# Table of shear modulus, elastic constant C12 and band gap for crystals of space group I4/mmm that contain oxygen

This table collects calculated shear modulus, elastic constant C12 and band gap for 6 crystals of space group I4/mmm that contain oxygen. The method throughout is LDA, and the program is CP2K.

| crystal | shear modulus (GPa) | C12 (GPa) | band gap (eV) |
|---|---|---|---|
| Ca4As2O | 47.56 | 22.58 | 1.020 |
| Ca4P2O | 49.04 | 22.28 | 1.035 |
| Ca4Bi2O | 35.71 | 25.68 | 0.653 |
| Sc2SeO2 | 41.70 | 69.42 | 1.118 |
| Bi2SeO2 | 35.10 | 80.68 | 0.313 |
| Ca4Sb2O | 38.83 | 26.16 | 0.697 |

As a rule, crystals with a higher shear modulus also have a larger band gap, though the tendency is not strict. Compare Ca4As2O with Sc2SeO2: the shear modulus of Ca4As2O is higher (47.56 GPa against 41.70 GPa), while its band gap is smaller (1.020 eV against 1.118 eV). This runs against the tendency. Of the crystals listed, Sc2SeO2 has the largest band gap, at 1.118 eV, and Bi2SeO2 has the smallest band gap, at 0.313 eV. Calculated band gaps at the LDA level are usually below the measured ones.